Below are calculated change in volume per atom and distance to the site's neighbours for 9 point defects in crystals that contain scandium. The method throughout is MACE-MPA-0, and the code is MACE 0.3.16.

\begin{tabular}{lrrrr}
\hline
crystal & crystal structure & defect & change in volume (\%) & mean distance to neighbours (Å) \\
\hline
Sc6InN7 & C2/m & S-doped, cell of 28 atoms & 3.43 & 2.458 \\
YSc2InN4 & P4mm & Hf-doped, cell of 32 atoms & -0.07 & 2.263 \\
Sc3InN4 & P4/mmm & O-doped, cell of 32 atoms & -0.41 & 2.317 \\
Sc2AlN3 & P2/m & Ti-doped, cell of 24 atoms & -1.99 & 2.123 \\
YSc3B8 & P6/mmm & N-doped, cell of 24 atoms & -0.72 & 1.789 \\
Y3Sc5N8 & Cmm2 & 12.5\% C & 1.68 & 2.384 \\
Sc4GaN5 & R-3m & In-doped, cell of 40 atoms & 1.57 & 2.258 \\
KMgScN2 & P-4m2 & Bi-doped, cell of 40 atoms & 7.82 & 2.323 \\
Sc2AlGaO6 & Cm & Cl-doped, cell of 40 atoms & 4.59 & 2.559 \\
\hline
\end{tabular}

Of all the entries, Bi-doped KMgScN2 has the largest change in volume per atom, at 7.82 %, and Ti-doped Sc2AlN3 has the smallest, at −1.99 %. There is a rough trend in the table: a larger distance to the site's neighbours mostly comes with a larger change in volume per atom. An exception to watch for is S-doped Sc6InN7. Its distance to the site's neighbours of 2.458 Å is above the 2.323 Å of Bi-doped KMgScN2, and still its change in volume per atom (3.43 %) is smaller than that of Bi-doped KMgScN2 (7.82 %). O-doped Sc3InN4 and In-doped Sc4GaN5 are another exception: O-doped Sc3InN4 has the larger distance to the site's neighbours (2.317 Å against 2.258 Å), yet its change in volume per atom is smaller (−0.41 % against 1.57 %). O-doped Sc3InN4 and Bi-doped KMgScN2 have nearly the same distance to the site's neighbours, 2.317 Å and 2.323 Å, but clearly different values of the change in volume per atom, −0.41 % and 7.82 %.